# Computed Young's modulus, elastic constant C12, minimum direct gap and elastic constant C11 for crystals that contain oxygen

The table covers 14 crystals that contain oxygen. Each row gives the Young's modulus, elastic constant C12, minimum direct gap and elastic constant C11 as calculated with AM05 in VASP.

| crystal | structure | Young's modulus (GPa) | C12 (GPa) | minimum direct gap (eV) | C11 (GPa) |
|---|---|---|---|---|---|
| SiO2 | P3_221 | 85 | -4 | 6.131 | 80.4 |
| SrMgO2 | P4/mmm | 178 | 67 | 1.942 | 198.9 |
| HfGeO4 | I-4m2 | 166 | 103 | 3.323 | 335.6 |
| Sr2SiO4 | I4/mmm | 206 | 90 | 4.636 | 222.8 |
| BaZrO3 | cubic perovskite | 243 | 81 | 3.341 | 313.7 |
| Be4Se3O | P-43m | 160 | 64 | 1.620 | 158.4 |
| BaSnO3 | cubic perovskite | 240 | 84 | 1.213 | 281.6 |
| Mg2ZrTiO6 | P4/mmm | 204 | 166 | 1.196 | 278.3 |
| GaInCu2O4 | P-3m1 | 119 | 84 | 1.013 | 184.0 |
| K2O | antifluorite | 34 | 11 | 2.426 | 64.2 |
| BaTiO3 | cubic perovskite | 281 | 108 | 1.815 | 306.6 |
| Sr2TiPbO6 | P4/mmm | 206 | 79 | 0.937 | 286.0 |
| Rb2O | antifluorite | 23 | 7 | 2.186 | 58.1 |
| ScGaCu2O4 | P-3m1 | 136 | 78 | 1.560 | 211.3 |

- There is a tendency for the elastic constant C11 to be higher where the Young's modulus is higher.
- BaSnO3 and HfGeO4 go against this: the Young's modulus of BaSnO3 is higher (240 GPa against 166 GPa), yet its elastic constant C11 is lower (281.6 GPa against 335.6 GPa).
- The mean Young's modulus is 255 GPa among the 3 crystals that contain barium and 138 GPa among the others.
- Of all entries, BaTiO3 has the highest Young's modulus (281 GPa), while the Young's modulus of Rb2O is lowest (23 GPa).